Mean nearest-neighbour distance, electron affinity and surface energy for a set of films that contain nitrogen

Below are 6 films that contain nitrogen. Their mean nearest-neighbour distance, electron affinity and surface energy come from PBEsol calculations run in CP2K.

```
crystal        crystal structure    film  mean nearest-neighbour distance (Å)  electron affinity (eV)  surface energy (J/m²)
NbN(110)                  I4_1md   7.1 Å                                 2.14                     2.7                   3.05
ZnGeN2(100)               Pna2_1  10.8 Å                                 1.87                     4.5                   1.72
NbNO(110)                 I4_1md   5.6 Å                                 1.89                     4.6                   1.25
AlN(0001)               P6_3/mmc   8.4 Å                                 1.92                     2.0                   1.01
CsCSN(100)                  Pnma   8.2 Å                                 1.80                     1.3                   0.12
Ca2BrN(11-20)               R-3m   5.5 Å                                 2.46                     2.4                   1.00
```

The surface energy is highest for NbN(110) (3.05 J/m²) and lowest for CsCSN(100) (0.12 J/m²). Crystals with a higher surface energy mostly have a larger electron affinity as well, though not in every case. NbN(110) and NbNO(110) go the other way. Although the surface energy of NbN(110) is higher (3.05 J/m² versus 1.25 J/m²), its electron affinity of 2.7 eV is smaller than the 4.6 eV found for NbNO(110).